Volume per atom and effective electron mass of crystals that contain sodium from calculation

Calculations with PBE in VASP 6.6.1 supply the volume per atom and effective electron mass of the 20 crystals that contain sodium gathered in the following table.

| crystal | structure | volume per atom (Å³) | electron mass (mₑ) |
|---|---|---|---|
| NaNO3 | R3m | 12.91 | 1.81 |
| NaLaTi2O6 | Imm2 | 11.79 | 0.82 |
| Na3LiH4 | Pm-3m | 12.75 | 0.64 |
| NaScHf2O6 | Amm2 | 13.83 | 0.62 |
| Na2Li2B2O5 | P1 | 10.54 | 0.59 |
| NaTaO3 | R3c | 12.23 | 0.56 |
| K2NaAlF6 | Fm-3m | 14.07 | 0.54 |
| Na3PH6O7 | R3 | 9.39 | 0.48 |
| Na3LiBrCl3 | Ima2 | 29.12 | 0.47 |
| NaLiSi4N6 | Cm | 10.40 | 0.45 |
| NaLiTa2O6 | Cmmm | 11.94 | 0.44 |
| KNaSb2O6 | R3 | 15.25 | 0.42 |
| K3Na2Br5 | I4/mmm | 33.95 | 0.38 |
| Na5LiS6 | Amm2 | 21.95 | 0.37 |
| RbNaSe | half-Heusler | 36.67 | 0.28 |
| NaBiO2 | I4_1/amd | 15.31 | 0.27 |
| K2Na3Ag3Se4 | Cm | 28.97 | 0.25 |
| K2Na5AgSe4 | Cm | 27.37 | 0.19 |
| NaSbTeSe | R3m | 29.33 | 0.15 |
| NaBiSeS | I4_1md | 25.56 | 0.12 |

Broadly, the volume per atom and the effective electron mass move in opposite directions, with some exceptions. For NaNO3, the volume per atom of 12.91 Å³ exceeds the 9.39 Å³ of Na3PH6O7, yet its effective electron mass is larger, 1.81 mₑ against 0.48 mₑ, contrary to the trend.